For 9 crystals that contain potassium, the Poisson's ratio, mean nearest-neighbour distance and formation energy were calculated with r2SCAN using VASP 6.6.1, and the results are given in the table.

```json
[
  {"crystal": "KTaO3", "structure": "R-3", "Poisson's ratio": 0.3088, "mean nearest-neighbour distance (Å)": 2.0803, "formation energy (eV/atom)": -2.90},
  {"crystal": "KLaTi2O6", "structure": "P4/mmm", "Poisson's ratio": 0.2585, "mean nearest-neighbour distance (Å)": 2.1009, "formation energy (eV/atom)": -3.40},
  {"crystal": "KMgF3", "structure": "cubic perovskite", "Poisson's ratio": 0.2310, "mean nearest-neighbour distance (Å)": 2.1500, "formation energy (eV/atom)": -3.61},
  {"crystal": "K4CdP2", "structure": "R-3m", "Poisson's ratio": 0.2903, "mean nearest-neighbour distance (Å)": 2.9159, "formation energy (eV/atom)": -0.47},
  {"crystal": "KPbCl3", "structure": "cubic perovskite", "Poisson's ratio": 0.3379, "mean nearest-neighbour distance (Å)": 3.0570, "formation energy (eV/atom)": -1.63},
  {"crystal": "KSn2AsBr2", "structure": "P-6m2", "Poisson's ratio": 0.3205, "mean nearest-neighbour distance (Å)": 3.0957, "formation energy (eV/atom)": -0.83},
  {"crystal": "KMgSb", "structure": "P4/nmm", "Poisson's ratio": 0.2376, "mean nearest-neighbour distance (Å)": 3.1569, "formation energy (eV/atom)": -0.74},
  {"crystal": "KCdBi", "structure": "P4/nmm", "Poisson's ratio": 0.2802, "mean nearest-neighbour distance (Å)": 3.2462, "formation energy (eV/atom)": -0.43},
  {"crystal": "KTlI2", "structure": "P-3m1", "Poisson's ratio": 0.3186, "mean nearest-neighbour distance (Å)": 3.5439, "formation energy (eV/atom)": -1.33}
]
```

No clear relation between mean nearest-neighbour distance and Poisson's ratio is apparent in this table. The highest Poisson's ratio in the table is found for KPbCl3 (0.3379), and the lowest Poisson's ratio for KMgF3 (0.2310).